Below are 7 crystals that contain aluminium. The volume per atom and density in the table come from GFN1-xTB calculations run in tblite 0.8.0.

```
crystal            volume per atom (Å³)  density (g/cm³)
AlGa3In2P6 (C2)                   23.20             3.89
Al6AsP5 (P31m)                    21.44             2.53
AlInP2 (Pmn2_1)                   23.66             3.57
Al3InAsP3 (Pmm2)                  22.58             3.34
AlGa8InAs10 (P-4)                 23.90             5.03
Al4SbAs2P (P3m1)                  22.38             3.81
AlGa4As5 (I-4)                    23.55             4.80
```

There is a tendency for the volume per atom to be larger where the density is higher. AlGa3In2P6 and AlInP2 go against this: the density of AlGa3In2P6 is higher (3.89 g/cm³ against 3.57 g/cm³), yet its volume per atom is smaller (23.20 Å³ against 23.66 Å³). To get density in g/cm³, take the mean atomic mass in u, divide by the volume per atom in Å³, and multiply by 1.6605. AlGa8InAs10 has the highest density in the table at 5.03 g/cm³, and Al6AsP5 the lowest density at 2.53 g/cm³. Split the table into the 3 crystals that contain gallium and the others: the mean density is 4.57 g/cm³ for the first group and 3.31 g/cm³ for the second.